Below are the lattice parameter c and elastic constant C33 of 14 crystals of space group P31m. They come from GFN1-xTB calculations in tblite 0.8.0. The mean atomic mass follows directly from the composition. It is not computed.

```
crystal     c (Å)  C33 (GPa)  mean atomic mass (u)
ZrSi5C6     5.295     360.17                    25
Si5SnC6     5.287     434.56                    28
Al5GaP6     6.458     140.98                    33
TaSi5C6     5.311     360.93                    33
Si5PbC6     5.351     423.26                    35
B6As5N      5.286     461.40                    38
Al6As3P2N   6.223     138.58                    39
Si5Sn       6.675     164.42                    43
AlGa2In3P6  6.733     145.25                    58
ScIn5N6     5.628     125.29                    59
Si2GeSn     6.757     139.94                    62
In6P5N      6.812     123.41                    71
Ga5SbAs6    6.586      71.54                    77
In6As3P2N   6.844     107.76                    82
```

The elastic constant C33 ranges from 71.54 GPa for Ga5SbAs6 to 461.40 GPa for B6As5N. Mean atomic mass and elastic constant C33 mostly run in opposite directions. A higher mean atomic mass usually comes with a lower elastic constant C33. An exception is B6As5N. Its mean atomic mass of 38 u is higher than the 25 u of ZrSi5C6. Its elastic constant C33 of 461.40 GPa is higher than the 360.17 GPa of ZrSi5C6. For the 4 crystals that contain carbon, the elastic constant C33 averages 394.73 GPa. The remaining crystals average 161.86 GPa.